This table gives calculated values of the band gaps for 10 crystals that contain hafnium. The calculations used GLLB-SC and were carried out in GPAW 26.7.0. Prior to these calculations, the structures were relaxed with PBE. The column for mean atomic mass is derived from the composition of each crystal rather than from the calculations.

```
crystal,structure,mean atomic mass (u),band gap (eV)
ZrHfO4,I4_1/a,55.62,7.4
ZrHfO4,Pmmn,55.62,7.3
SrHfO3,R3m,62.82,6.9
SrHfO3,I4/mcm,62.82,7.1
Hf2GeN4,Pm,69.38,2.9
HfO2,P4_2/mnm,70.16,6.9
Ba2HfO4,I4/mmm,73.88,6.4
HfSO,P2_13,75.52,4.8
HfS2,I4_1/amd,80.87,1.7
HfTl2As2S6,P-3,84.50,2.8
```

- The values of the band gap span the interval between 1.7 eV, found for HfS2, and 7.4 eV, found for ZrHfO4 (I4_1/a).
- The mean atomic mass and the band gap vary largely in opposite directions: a higher mean atomic mass usually coincides with a smaller band gap.
- Ba2HfO4 and Hf2GeN4 do not follow the tendency. The mean atomic mass is 73.88 u for Ba2HfO4 and 69.38 u for Hf2GeN4, so higher for Ba2HfO4, while the band gap of Ba2HfO4 (6.4 eV) is larger than that of Hf2GeN4 (2.9 eV).
- The 7 crystals that contain oxygen have a mean band gap of 6.7 eV, while the remaining crystals have a mean of 2.5 eV.
- For Hf2GeN4 the mean atomic mass is 69.38 u and for HfO2 it is 70.16 u, almost the same value, while the band gap amounts to 2.9 eV for the former and 6.9 eV for the latter.